## Crystals of space group Cm that contain selenium and their effective hole mass and formation energy

The table below gives the effective hole mass and formation energy of 10 crystals of space group Cm that contain selenium. All values come from PBEsol calculations carried out in VASP 6.6.1.

| crystal | hole mass (mₑ) | formation energy (eV/atom) |
|---|---|---|
| Mg10TeSe8S | 0.78 | -1.19 |
| Mg5HgTeSe4S | 0.41 | -0.99 |
| Ga4Te2Se3S | 0.39 | -0.49 |
| Zn5Se2S3 | 0.33 | -0.75 |
| Zn4CdSeS4 | 0.33 | -0.74 |
| LiAsSe2 | 0.25 | -0.56 |
| ScGe2BiTe4Se | 0.22 | -0.41 |
| Cd6Te2SeS3 | 0.20 | -0.51 |
| Cd7HgSe8 | 0.11 | -0.51 |
| Ge3TeSeS | 0.09 | -0.19 |

On the whole, the formation energy falls as the effective hole mass rises, although the trend admits exceptions. One exception concerns Ga4Te2Se3S and LiAsSe2: Ga4Te2Se3S has the larger effective hole mass, 0.39 mₑ compared with 0.25 mₑ, but its formation energy, -0.49 eV/atom, is higher than the -0.56 eV/atom of LiAsSe2.